Density and formation energy of crystals that contain oxygen

Calculations with PBEsol in VASP give the density and formation energy of the 10 crystals that contain oxygen shown in the table.

| crystal | density (g/cm³) | formation energy (eV/atom) |
|---|---|---|
| Ca2ZnCl2O2 (I4/mmm) | 3.671 | -2.30 |
| Hf3GeO8 (R3m) | 3.731 | -2.90 |
| AgSiBO4 (I-4) | 4.485 | -2.11 |
| BiFeO3 (R3m) | 8.901 | -1.24 |
| Li2WPbO6 (P4/m) | 6.933 | -1.68 |
| Hf5C5O2 (C2/m) | 11.554 | -1.36 |
| NaNbO3 (R-3) | 4.253 | -2.61 |
| InIO3 (P6_3) | 6.336 | -0.53 |
| Zn5CuO6 (P3m1) | 5.729 | -1.30 |
| Ca3Sc2HfO9 (P-3m1) | 4.381 | -2.96 |

Among these crystals the density is highest for Hf5C5O2 (11.554 g/cm³) and lowest for Ca2ZnCl2O2 (3.671 g/cm³). A higher density tends to go with a higher formation energy. Hf5C5O2 departs from this: its density is higher than that of InIO3 (11.554 g/cm³ against 6.336 g/cm³), yet its formation energy is lower (-1.36 eV/atom against -0.53 eV/atom).